For 10 point defects in crystals that contain scandium, the change in volume per atom and density of states near the Fermi level were calculated with r2SCAN using VASP, and the results are given in the table.

```json
[
  {"crystal": "ScTaN2", "crystal structure": "P6_3/mmc", "defect": "P-doped, cell of 32 atoms", "change in volume (%)": 3.5, "DOS within 0.4 eV of the Fermi level (states/eV per atom)": 0.04},
  {"crystal": "ScNi2", "crystal structure": "cubic Laves", "defect": "Ag-doped, cell of 24 atoms", "change in volume (%)": 2.7, "DOS within 0.4 eV of the Fermi level (states/eV per atom)": 0.75},
  {"crystal": "Sc3Al", "crystal structure": "P6_3/mmc", "defect": "5.56% Y", "change in volume (%)": 1.4, "DOS within 0.4 eV of the Fermi level (states/eV per atom)": 1.24},
  {"crystal": "ScAl", "crystal structure": "CsCl type", "defect": "Au-doped, cell of 32 atoms", "change in volume (%)": 0.5, "DOS within 0.4 eV of the Fermi level (states/eV per atom)": 0.51},
  {"crystal": "Sc2Al", "crystal structure": "P6_3/mmc", "defect": "Ga-doped, cell of 36 atoms", "change in volume (%)": -0.3, "DOS within 0.4 eV of the Fermi level (states/eV per atom)": 1.03},
  {"crystal": "ScAg", "crystal structure": "CsCl type", "defect": "Ta-doped, cell of 32 atoms", "change in volume (%)": -0.8, "DOS within 0.4 eV of the Fermi level (states/eV per atom)": 0.89},
  {"crystal": "Sc9ZrIn2", "crystal structure": "P4/mmm", "defect": "11.1% Hf", "change in volume (%)": -1.2, "DOS within 0.4 eV of the Fermi level (states/eV per atom)": 1.22},
  {"crystal": "La3Sc", "crystal structure": "Imm2", "defect": "20% Hf", "change in volume (%)": -1.3, "DOS within 0.4 eV of the Fermi level (states/eV per atom)": 1.54},
  {"crystal": "Mg2Sc", "crystal structure": "P6_3/mmc", "defect": "6.25% Al", "change in volume (%)": -1.5, "DOS within 0.4 eV of the Fermi level (states/eV per atom)": 0.94},
  {"crystal": "Sc2SnS4", "crystal structure": "P4/mmm", "defect": "12.5% N", "change in volume (%)": -7.4, "DOS within 0.4 eV of the Fermi level (states/eV per atom)": 0.25}
]
```

The density of states near the Fermi level is highest for La3Sc with 20% Hf (1.54 states/eV per atom) and lowest for P-doped ScTaN2 (0.04 states/eV per atom). Within this set, the change in volume per atom cannot be inferred from the density of states near the Fermi level, as no clear trend connects the two.